Crystals of space group P-3m1 that contain nitrogen: volume per atom and density

For 10 crystals of space group P-3m1 that contain nitrogen, the volume per atom and density given below were calculated with r2SCAN using VASP 6.6.1. The mean atomic mass is not a calculated result but follows from the chemical formula.

```
crystal    volume per atom (Å³)  mean atomic mass (u)  density (g/cm³)
Mg2NF                     11.61                  20.4              2.9
CaMg2N2                   13.08                  23.3              3.0
SrCa2N2                   18.58                  39.2              3.5
SrMg2N2                   14.33                  32.8              3.8
BaMg2N2                   15.66                  42.8              4.5
Ti4AlInN2                 13.72                  45.2              5.5
YGa5N6                    10.28                  43.5              7.0
Zr2HfN3                   11.88                  67.2              9.4
HfMo3N4                   10.42                  65.3             10.4
Hf3CN2                    11.82                  95.9             13.5
```

The highest density, 13.5 g/cm³, belongs to Hf3CN2, the lowest, 2.9 g/cm³, to Mg2NF. The density broadly follows the mean atomic mass: crystals whose mean atomic mass is higher mostly have a higher density. SrCa2N2 departs from this: its mean atomic mass is higher than that of SrMg2N2 (39.2 u against 32.8 u), yet its density is lower (3.5 g/cm³ against 3.8 g/cm³). The lower density of SrCa2N2 compared with SrMg2N2 comes from its larger volume per atom, 18.58 Å³ against 14.33 Å³, which outweighs the greater mass of its atoms. For the 3 crystals that contain hafnium, the mean density is 11.1 g/cm³, against 4.3 g/cm³ for the others.